Band gap and effective hole mass in a set of crystals that contain sulfur

This section reports calculated band gap and effective hole mass for 11 crystals that contain sulfur. All values come from PBEsol+U calculations carried out in VASP 6.6.1. Structural relaxation was carried out separately, with r2SCAN, before the present calculations were run.

```
crystal,structure,band gap (eV),hole mass (mₑ)
Cd2SeS,R3m,0.59,0.20
Mn2Cd4Se3S3,P3m1,0.52,0.33
Cu2GeTeS2,Imm2,0.49,0.24
Li2ZnSnS4,Pc,2.30,0.74
Mg2Cd4Se3S3,P3m1,1.00,0.38
ZnIn4P4S,R3m,0.52,0.16
Li2MnSnS4,Pc,1.90,0.69
MgZnSeS,P3m1,2.08,0.45
Zn2SeS,R3m,1.77,0.35
Zn2BeSe2S,P3m1,2.05,0.33
Li2MgSnS4,Pc,2.52,0.77
```

In terms of effective hole mass, Li2MgSnS4 (0.77 mₑ) and ZnIn4P4S (0.16 mₑ) mark the two ends of the range. On balance, a larger band gap goes with a larger effective hole mass in this set. Zn2BeSe2S and Mg2Cd4Se3S3 illustrate an exception: the band gap of Zn2BeSe2S (2.05 eV) is larger than that of Mg2Cd4Se3S3 (1.00 eV), but the effective hole mass of Zn2BeSe2S (0.33 mₑ) is smaller than that of Mg2Cd4Se3S3 (0.38 mₑ). If the table is divided according to whether the crystals contain tin, the 3 that do have a mean effective hole mass of 0.73 mₑ and the rest 0.30 mₑ.